For this exercise we calculated the elastic constant C33, mean nearest-neighbour distance and minimum optical phonon frequency of 7 crystals that contain phosphorus with PET-MAD-S 1.6, using UPET, and collected the results in the table.

| crystal | structure | C33 (GPa) | mean nearest-neighbour distance (Å) | min. optical phonon at Γ (cm⁻¹) |
|---|---|---|---|---|
| Ca6As3P | R-3m | 71 | 2.916 | 47.42 |
| Cd2PbP2 | P-4m2 | 106 | 2.780 | 46.91 |
| KSnPBr2 | P-6m2 | 68 | 2.778 | -213.54 |
| Mg6As3P | R-3m | 117 | 2.613 | -39.86 |
| MgZn2AsP | P3m1 | 126 | 2.521 | 83.58 |
| Y2Hf3PC4 | R3m | 269 | 2.383 | 66.13 |
| AlP | wurtzite | 176 | 2.371 | 113.33 |

No crystal in the table exceeds Y2Hf3PC4 in elastic constant C33 (269 GPa), and none falls below KSnPBr2 (68 GPa). In most cases, the crystal with the higher elastic constant C33 has the smaller mean nearest-neighbour distance. A counterexample is found in Ca6As3P and KSnPBr2: 71 GPa against 68 GPa in elastic constant C33, so Ca6As3P has the higher elastic constant C33, but 2.916 Å against 2.778 Å in mean nearest-neighbour distance, so its mean nearest-neighbour distance is larger. A frequency printed with a minus sign in this table is not a real negative frequency. It marks an imaginary one, and that is the sign that the structure is unstable in this form.